## Shear modulus and elastic constant C13 of crystals of space group P-6m2

For 8 crystals of space group P-6m2, the shear modulus and elastic constant C13 given here were computed at the SevenNet-0 level using SevenNet 0.13.0.

| crystal | shear modulus (GPa) | C13 (GPa) |
|---|---|---|
| Na6BiSb | 6 | 9.3 |
| Na3BrCl2 | 9 | 10.2 |
| Gd2GaAu2P | 20 | 76.2 |
| ZrTaSe2 | 28 | 42.6 |
| LiNi6P4 | 36 | 146.8 |
| TaNbCo4 | 51 | 169.8 |
| NiCuIr2 | 62 | 149.9 |
| Ti2TaSiC2 | 91 | 159.4 |

The shear moduli range from 6 GPa for Na6BiSb to 91 GPa for Ti2TaSiC2. Crystals with a higher elastic constant C13 tend to have a higher shear modulus as well, although the trend is not without exceptions. The trend does not hold for Gd2GaAu2P and ZrTaSe2. Although the elastic constant C13 of Gd2GaAu2P is higher (76.2 GPa compared with 42.6 GPa), its shear modulus of 20 GPa is lower than the 28 GPa of ZrTaSe2.